## Density, volume per atom and formation energy of crystals that contain selenium

For 9 crystals that contain selenium, the table gives density, volume per atom and formation energy. The values come from MACE-MPA-0 calculations that I run in MACE.

| crystal | structure | density (g/cm³) | volume per atom (Å³) | formation energy (eV/atom) |
|---|---|---|---|---|
| Sc2ZrAs2SeS | Pmm2 | 4.77 | 21.985 | -1.2672 |
| Cd7Se5S2 | R-3m | 6.47 | 22.851 | -0.4885 |
| Cd2Pb3SeS4 | R3m | 7.01 | 24.961 | -0.5198 |
| LiInSe2 | P3m1 | 4.27 | 27.161 | -0.8192 |
| Ga2Ag2TeSe3 | C2 | 5.49 | 27.225 | -0.4228 |
| Cd3Te2Se | P-6m2 | 6.79 | 27.375 | -0.3138 |
| Ta3NbSe10 | Pm | 5.98 | 28.270 | -0.4318 |
| ZnIn2Se4 | I-4 | 5.08 | 28.551 | -0.6106 |
| Sn2Pb2Te2SeS | Pm | 6.76 | 31.278 | -0.4194 |

I see a tendency for the density to be higher in crystals whose formation energy is higher. Compare Ga2Ag2TeSe3 with Cd2Pb3SeS4. The formation energy is -0.4228 eV/atom for Ga2Ag2TeSe3 and -0.5198 eV/atom for Cd2Pb3SeS4. The density is 5.49 g/cm³ and 7.01 g/cm³. So Ga2Ag2TeSe3 has the higher formation energy and yet the lower density.